**Results for crystals of three elements (minimum direct gaps)**

What follows are calculated minimum direct gaps for 18 crystals of three elements. I did the calculations in GPAW 26.7.0 at the RPBE level. Before these calculations I had relaxed the crystal structures with PBE. Unlike the other columns, the mean atomic mass needs no calculation. The formula determines it.

\begin{tabular}{lrrr}
\hline
crystal & structure & minimum direct gap (eV) & mean atomic mass (u) \\
\hline
AlGa2Sb3 & P3m1 & 0.2 & 88.62 \\
Ga4As3P & I-42m & 0.7 & 66.83 \\
Hf3PtS8 & R-3m & 0.8 & 82.25 \\
Ca3SbAs & Pmm2 & 0.9 & 63.38 \\
Al4GaSb5 & I-4 & 1.0 & 78.65 \\
PtSn3S8 & R-3m & 1.2 & 67.31 \\
TaAsO4 & Cmmm & 1.3 & 53.31 \\
SnC3O8 & P3m1 & 1.4 & 23.56 \\
LiLaO2 & P3m1 & 2.4 & 44.46 \\
LiTaO3 & Pnma & 2.6 & 47.18 \\
Ba3HfO5 & I4/mcm & 2.8 & 74.50 \\
YTaO4 & P-4m2 & 2.8 & 55.64 \\
AlGaO3 & Cm & 3.2 & 28.94 \\
Ti3SnO8 & P3m1 & 3.5 & 32.53 \\
ZrHf3O8 & Pmm2 & 4.5 & 62.89 \\
GaPO4 & P3\_121 & 4.7 & 27.45 \\
ZrSi3O8 & Fmm2 & 4.9 & 25.29 \\
CsKF2 & P4/mmm & 5.4 & 52.50 \\
\hline
\end{tabular}

Where the mean atomic mass is higher, the minimum direct gap is mostly smaller. One case that goes against this is ZrHf3O8 and SnC3O8: ZrHf3O8 has the higher mean atomic mass of the two (62.89 u against 23.56 u), yet its minimum direct gap of 4.5 eV is larger than the 1.4 eV of SnC3O8. Ca3SbAs and ZrHf3O8 have nearly the same mean atomic mass (63.38 u and 62.89 u), but their minimum direct gaps differ clearly: 0.9 eV and 4.5 eV.